**Electron affinity, band gap and ionisation energy of films with (110) faces that contain phosphorus**

The table lists electron affinity, band gap and ionisation energy for 11 films with (110) faces that contain phosphorus. All values were calculated with PBE0@PBE in GPAW. Before these calculations, the structures had been relaxed with PBE.

```
crystal,crystal structure,film,electron affinity (eV),band gap (eV),ionisation energy (eV)
BP(110),–,"11 Å, P at the surface",4.6,1.68,6.3
InP(110),zinc blende,16.9 Å,3.8,2.13,5.9
AlB2P3(110),Cmc2_1,15.5 Å,3.5,2.26,5.7
LiPS3(110),C2/m,5.6 Å,3.5,3.98,7.5
Al3PN2(110),Cmc2_1,5.0 Å,3.3,3.53,6.8
AgPS3(110),C2/m,22.6 Å,3.5,3.30,6.8
Ga5Sb3P2(110),–,"11 Å, P at the surface",4.1,1.30,5.4
LiZnP(110),half-Heusler,14.2 Å,2.5,2.55,5.0
B7As2P5(110),–,"11 Å, As at the surface",4.2,1.79,6.0
GaP(110),zinc blende,15.6 Å,3.6,2.48,6.1
AlP(110),zinc blende,9.7 Å,4.2,2.35,6.5
```

A larger electron affinity mostly goes with a smaller band gap. Compare LiPS3(110) and LiZnP(110). For LiPS3(110), the electron affinity is 3.5 eV, for LiZnP(110) it is 2.5 eV. So the electron affinity of LiPS3(110) is larger. But the band gap of LiPS3(110), 3.98 eV, is larger than that of LiZnP(110), 2.55 eV.

Split the table by whether the crystals contain boron. The 3 that do have a mean band gap of 1.91 eV. The others have a mean of 2.70 eV. The band gap is largest for LiPS3(110) (3.98 eV) and smallest for Ga5Sb3P2(110) (1.30 eV).